**Net spin moment per atom and degree of spin polarisation near the Fermi level of crystals of space group P4/mmm**

Below are net spin moment per atom and degree of spin polarisation near the Fermi level of 6 crystals of space group P4/mmm, calculated with BEEF-vdW using VASP 6.6.1. All structures had been relaxed with PBEsol before these runs. Mean atomic masses are from the formulas, not from the runs.

```
crystal      mean atomic mass (u)  net moment per atom (μB)  degree of spin polarisation (%)
GaCo4Ni3                    60.19                       1.0                            66.67
Fe2Co5Ni2Si                 55.18                       1.2                            59.53
Gd4BiSbN4                  101.58                       2.5                            45.51
GaFe3Co4                    59.12                       1.8                            36.93
Gd4BiSbC4                  100.78                       2.8                             8.72
Gd4BiSbS4                  108.80                       2.8                             1.94
```

- The degree of spin polarisation near the Fermi level and the net spin moment per atom tend to move in opposite directions: higher degree of spin polarisation near the Fermi level, smaller net spin moment per atom.
- Gd4BiSbN4 breaks the pattern relative to GaFe3Co4, with a higher degree of spin polarisation near the Fermi level (45.51 % vs 36.93 %) but a larger net spin moment per atom (2.5 μB vs 1.8 μB).
- Split the table: the 3 crystals that contain gadolinium average 18.72 % in degree of spin polarisation near the Fermi level, the others 54.38 %.